The table lists the band gap, mean nearest-neighbour distance and density of 12 crystals that contain scandium, calculated with PBE in VASP.

| crystal | structure | band gap (eV) | mean nearest-neighbour distance (Å) | density (g/cm³) |
|---|---|---|---|---|
| ScVSiGe | Pm | 0.00 | 2.54 | 5.06 |
| Y3ScO6 | Cm | 3.81 | 2.18 | 5.08 |
| ScVSbP | P6_3mc | 0.00 | 2.52 | 5.52 |
| ScP | zinc blende | 1.62 | 2.57 | 2.42 |
| Sc3ZrGaIn | P3m1 | 0.00 | 2.91 | 5.22 |
| ScIn2N3 | Cc | 1.25 | 2.14 | 5.63 |
| YScIn2N4 | Fmmm | 1.17 | 2.32 | 6.63 |
| Sc2GaBN4 | Aem2 | 1.48 | 1.78 | 4.31 |
| YSc4N5 | Immm | 0.00 | 2.26 | 4.61 |
| Sc2MnFeO6 | Fm-3m | 0.00 | 2.01 | 4.80 |
| ScZn2Ru | Heusler | 0.00 | 2.72 | 7.38 |
| ScAlIn2O6 | P-6m2 | 2.03 | 2.02 | 5.38 |

The highest density belongs to ScZn2Ru, at 7.38 g/cm³, while ScP has the lowest, at 2.42 g/cm³. Comparing the density with the mean nearest-neighbour distance across the table reveals no clear pattern.

With PBE, volumes usually come out slightly larger than measured, so the densities are slightly too low. Some of the crystals considered here exist only on paper, and the calculations do not show whether all of them can be made.